**Band gap, density and lattice parameter a of crystals of space group P3m1 that contain arsenic from calculation**

Using VASP 6.6.1 with r2SCAN+D4, we calculated the band gap, density and lattice parameter a of 8 crystals of space group P3m1 that contain arsenic, and the results are collected in the table.

```
crystal,band gap (eV),density (g/cm³),a (Å)
In2SbAs,0.000,5.621,4.452
In2AsP,0.588,5.196,4.223
Al2SbAs,0.786,4.027,4.165
Ga2SbAs,0.000,5.477,4.144
AlGa2As3,1.318,4.801,3.996
GaAlAs2,1.252,4.534,3.985
Ga2AsP,1.293,4.801,3.903
Al3AsPN,0.000,3.195,3.648
```

In2SbAs has the largest lattice parameter a in the table, at 4.452 Å, and Al3AsPN the smallest, at 3.648 Å. Crystals with a higher density mostly have a larger lattice parameter a as well, though not without exceptions. Consider Ga2AsP and Al2SbAs. Although the density of Ga2AsP is higher (4.801 g/cm³ against 4.027 g/cm³), its lattice parameter a is smaller: 3.903 Å against 4.165 Å.